For 8 crystals of three elements, the band gaps were calculated with HSE06@PBE using GPAW, and the values are given below. Relaxation of the crystal structures was carried out earlier with r2SCAN. Unlike the other columns, the mean atomic mass follows directly from the formula.

```
crystal            band gap (eV)  mean atomic mass (u)
GaPO4 (I-4)                6.795                 27.45
MgZnF4 (I4_1md)            7.285                 27.61
BeMoO4 (F-43m)             5.788                 28.16
Y3CF5 (P-62m)              2.187                 41.52
NbSbO4 (Pnna)              3.927                 46.44
Si5Ge6Sn (Pm)              0.805                 57.91
SrBi2O6 (P-31m)            2.755                 66.84
NaBiS2 (I4_1/amd)          1.224                 74.02
```

Where the band gap is larger, the mean atomic mass is mostly lower. One exception is given by MgZnF4, whose band gap (7.285 eV) is larger than that of GaPO4 (6.795 eV) while its mean atomic mass (27.61 u) is higher than that of GaPO4 (27.45 u).